# Volume per atom and density of crystals that contain tellurium

We start with a table of 6 crystals that contain tellurium. Its columns show the volume per atom and density, each calculated with VASP at the optB88-vdW level.

| crystal | structure | volume per atom (Å³) | density (g/cm³) |
|---|---|---|---|
| InTe | rock salt | 31.2 | 6.5 |
| PbTe | rock salt | 35.2 | 7.9 |
| MoTe2 | P6_3/mmc | 26.2 | 7.4 |
| HgTe | zinc blende | 36.5 | 7.5 |
| LaTe | rock salt | 34.1 | 6.5 |
| BeTe | zinc blende | 22.8 | 5.0 |

As a rule, crystals with a larger volume per atom also have a higher density, though there are exceptions. Compared with MoTe2, LaTe has the larger volume per atom (34.1 Å³ against 26.2 Å³), yet its density of 6.5 g/cm³ is lower than the 7.4 g/cm³ of MoTe2.

The density of a crystal is its mean atomic mass divided by its volume per atom. With the mass in u and the volume in Å³, multiplying by 1.6605 gives the density in g/cm³. The highest density in this table is that of PbTe, 7.9 g/cm³, while the lowest is that of BeTe, 5.0 g/cm³.